### Calculated values of electron affinity, band gap and ionisation energy for films with (100) faces

The following table reports calculated electron affinity, band gap and ionisation energy for 7 films with (100) faces, obtained with RPBE in GPAW. The structures entering the calculations were taken from an earlier relaxation with PBEsol.

| crystal | crystal structure | film | electron affinity (eV) | band gap (eV) | ionisation energy (eV) |
|---|---|---|---|---|---|
| GeSnO4(100) | P-42_1m | 9.2 Å | 6.07 | 1.774 | 7.8 |
| ZrO2(100) | – | 8 Å, O at the surface | 3.47 | 3.722 | 7.2 |
| ZnCl2(100) | Pna2_1 | 9.6 Å | 3.47 | 3.361 | 6.8 |
| Zn6TeSe3S2(100) | C2 | 11.9 Å | 3.55 | 1.854 | 5.4 |
| In2SeS(100) | Pmn2_1 | 4.0 Å | 4.02 | 1.344 | 5.4 |
| HfO2(100) | P4_2/nmc | 8.9 Å | 1.66 | 3.210 | 4.9 |
| K2PtH4(100) | I4/mmm | 14.2 Å | 2.15 | 2.664 | 4.8 |

The electron affinity and the band gap are inversely correlated: where the electron affinity is larger, the band gap is usually smaller. This trend is not without exceptions. ZrO2(100) has a larger electron affinity than HfO2(100) (3.47 eV against 1.66 eV), yet its band gap is larger (3.722 eV against 3.210 eV). The electron affinity ranges from 1.66 eV for HfO2(100) to 6.07 eV for GeSnO4(100).